Listed below are 9 crystals that contain aluminium with their density of states near the Fermi level, band gap, density and volume per atom, as obtained from RPBE calculations in VASP.

| crystal | DOS within 0.2 eV of the Fermi level (states/eV per atom) | band gap (eV) | density (g/cm³) | volume per atom (Å³) |
|---|---|---|---|---|
| Al2Si (P6_222) | 0.42 | 0.0 | 2.814 | 16.1 |
| Al2Ni (P-3m1) | 0.43 | 0.0 | 4.397 | 14.2 |
| Nb4Al2CN (P-3m1) | 0.42 | 0.0 | 6.356 | 14.7 |
| TiAl (P4/mmm) | 0.91 | 0.0 | 3.747 | 16.6 |
| LiAl (Fd-3m) | 0.18 | 0.0 | 1.713 | 16.4 |
| Mn3AlC (Pm-3m) | 0.84 | 0.0 | 6.021 | 11.2 |
| AlCu (P4/nmm) | 0.26 | 0.0 | 5.303 | 14.2 |
| Li3Al2 (R-3m) | 0.20 | 0.0 | 1.496 | 16.6 |
| AlCo (R-3m) | 0.89 | 0.0 | 5.624 | 12.7 |

Among the listed crystals, the density of Nb4Al2CN is highest and that of Li3Al2 is lowest, with 6.356 g/cm³ and 1.496 g/cm³ respectively. A tendency is seen for the volume per atom to be smaller where the density is higher. Against this tendency, the volume per atom of Nb4Al2CN (14.7 Å³) is larger than that of AlCo (12.7 Å³), even though the density of Nb4Al2CN (6.356 g/cm³) is higher than that of AlCo (5.624 g/cm³). For Nb4Al2CN, the volume per atom is larger than for AlCo, yet the density is higher. This follows from the heavier atoms of Nb4Al2CN, with a mean atomic mass of 56 u compared with 43 u.